The unnamed code was used with PBE to calculate band gap and longitudinal speed of sound. The calculations cover 11 crystals of space group I4/mmm that contain nitrogen. The table below gives the results.

| crystal | band gap (eV) | longitudinal speed of sound (km/s) |
|---|---|---|
| Sc3GaN4 | 0.59 | 8.79 |
| W2MoN3 | 0.00 | 6.51 |
| YSc4N5 | 0.00 | 9.01 |
| Ti2N2O | 0.64 | 8.39 |
| Sc3BN4 | 0.00 | 9.04 |
| Hf3CN2 | 0.00 | 6.11 |
| Zr2N2O | 1.59 | 6.92 |
| Sc3InN4 | 0.67 | 8.21 |
| Sc3AlN4 | 0.40 | 9.92 |
| Sc4GaN5 | 0.19 | 9.03 |
| Sc4InN5 | 0.25 | 8.47 |

The series Sc3BN4 0.00 eV, Sc3AlN4 0.40 eV, Sc3GaN4 0.59 eV, Sc3InN4 0.67 eV replaces one element by the next one down its group. Each step raises the band gap. No clear tendency links the longitudinal speed of sound to the band gap in these data.